Calculated band gaps for crystals that contain rubidium

Below are band gaps for 10 crystals that contain rubidium. They come from calculations with r2SCAN, carried out in VASP 6.6.1. The crystal structures had been relaxed with PBE before these calculations. The mean atomic masses were worked out from the formulas alone.

```
crystal	mean atomic mass (u)	band gap (eV)
Rb2ScTa2O8 (P4/mmm)	54.29	0.00
Rb3K3Ag2O2 (P4mm)	62.14	0.32
Rb2Ge2H5Br (P4/mmm)	40.11	0.00
RbTeSeO6 (Imma)	43.11	0.00
Rb2KCrF6 (Fm-3m)	37.60	3.52
CsRbSnI4Br2 (Cm)	111.61	0.95
Rb2SnCl6 (Fm-3m)	55.82	2.98
RbNbF3 (cubic perovskite)	47.07	0.00
Rb6IClO2 (P4/mmm)	70.72	0.86
RbLaAl2Ge2 (Pmm2)	70.60	0.00
```

There is no clear link between band gap and mean atomic mass in this set.